# Crystals that contain tin: maximum zone-centre phonon frequency without LO shift and volume per atom

Values of maximum zone-centre phonon frequency without LO shift and volume per atom are given for 8 crystals that contain tin. All were calculated with PBEsol in VASP 6.6.1.

| crystal | max. phonon at Γ, no LO shift (cm⁻¹) | volume per atom (Å³) |
|---|---|---|
| Si3Sn3N8 (P-6) | 948 | 13.09 |
| TiSn3O8 (I-42m) | 707 | 11.00 |
| Si7Sn (Pmm2) | 496 | 21.56 |
| Ge2SnS3 (Immm) | 219 | 20.60 |
| SrGeSn (P-6m2) | 181 | 28.54 |
| MnPtSn (half-Heusler) | 180 | 19.09 |
| GeSnTeS (P4/mmm) | 138 | 25.07 |
| GeSnSe2 (Pm) | 137 | 24.78 |

Crystals with a higher maximum zone-centre phonon frequency without LO shift tend to have a smaller volume per atom. Against the trend, Si7Sn, although its maximum zone-centre phonon frequency without LO shift (496 cm⁻¹) is higher than that of MnPtSn (180 cm⁻¹), has a volume per atom of 21.56 Å³, which is larger than the 19.09 Å³ of MnPtSn. Although SrGeSn and MnPtSn are close in maximum zone-centre phonon frequency without LO shift, at 181 cm⁻¹ and 180 cm⁻¹, they differ clearly in volume per atom, at 28.54 Å³ and 19.09 Å³.